Crystals that contain zinc compared by shear modulus, formation energy and maximum zone-centre phonon frequency without LO shift

This table gives shear modulus, formation energy and maximum zone-centre phonon frequency without LO shift for 11 crystals that contain zinc. None of these values are measured. They come from LDA calculations carried out in Quantum ESPRESSO.

```
crystal        structure  shear modulus (GPa)  formation energy (eV/atom)  max. phonon at Γ, no LO shift (cm⁻¹)
ZnCd2HgS4          P-4m2                   21                      -0.603                                 307.5
ZnHg2Te3           I-4m2                   17                      -0.185                                 178.6
ZnTe         zinc blende                   26                      -0.380                                 193.5
ZnSe         zinc blende                   31                      -0.659                                 219.3
Zn3Hg2Te4Se         Imm2                   20                      -0.282                                 198.7
ZnO            rock salt                   76                      -1.581                                 252.4
Zn4Te3Se           P-43m                   27                      -0.433                                 198.9
MgZn2Se3            P3m1                   23                      -0.835                                 320.2
LaZn           CsCl type                   27                      -0.272                                 125.8
ZnCd2HgTe4         P-4m2                   17                      -0.278                                 180.9
Zn4TeSe2S           Amm2                   30                      -0.606                                 291.9
```

Crystals with a higher formation energy mostly have a lower shear modulus, though this is a tendency and not a strict rule. Compare LaZn with ZnCd2HgS4. Although LaZn has the higher formation energy (-0.272 eV/atom versus -0.603 eV/atom), its shear modulus of 27 GPa is higher than the 21 GPa of ZnCd2HgS4. Likewise, Zn4Te3Se has a higher formation energy than MgZn2Se3 (-0.433 eV/atom and -0.835 eV/atom), but its shear modulus is higher than that of MgZn2Se3: 27 GPa for Zn4Te3Se compared with 23 GPa for MgZn2Se3. The mean shear modulus is 19 GPa for the 4 crystals that contain mercury and 34 GPa for all others.